All Poisson's ratio, density, transverse speed of sound and longitudinal speed of sound values for the 8 crystals that contain sulfur below were calculated in Quantum ESPRESSO at the PBE level.

<table>
<tr><th>crystal</th><th>Poisson's ratio</th><th>density (g/cm³)</th><th>transverse speed of sound (km/s)</th><th>longitudinal speed of sound (km/s)</th></tr>
<tr><td>CaMgS2 (P4/mmm)</td><td>0.223</td><td>2.56</td><td>4.10</td><td>6.86</td></tr>
<tr><td>Ca6Ge2SO (Fm-3m)</td><td>0.213</td><td>2.90</td><td>3.39</td><td>5.62</td></tr>
<tr><td>BaS (rock salt)</td><td>0.255</td><td>4.22</td><td>2.41</td><td>4.21</td></tr>
<tr><td>CdS (wurtzite)</td><td>0.355</td><td>4.59</td><td>1.93</td><td>4.07</td></tr>
<tr><td>Zn6Te4SeS (C222)</td><td>0.289</td><td>5.24</td><td>2.15</td><td>3.94</td></tr>
<tr><td>LaS (rock salt)</td><td>0.283</td><td>5.56</td><td>2.71</td><td>4.91</td></tr>
<tr><td>Cd2SeS (P4/mmm)</td><td>0.300</td><td>6.32</td><td>2.21</td><td>4.13</td></tr>
<tr><td>Pb2SeS (P4/mmm)</td><td>0.260</td><td>7.62</td><td>1.92</td><td>3.37</td></tr>
</table>

- Of all the crystals in the table, Pb2SeS shows the highest density (7.62 g/cm³) and CaMgS2 the lowest (2.56 g/cm³).
- In general, a higher density goes along with a lower longitudinal speed of sound in this set.
- This is not without exceptions. LaS, whose density of 5.56 g/cm³ is higher than that of CdS (4.59 g/cm³), has a longitudinal speed of sound of 4.91 km/s, which is higher than the 4.07 km/s of CdS.
- A mean density of 6.39 g/cm³ is found for the 3 crystals that contain selenium, against 3.97 g/cm³ for all other entries.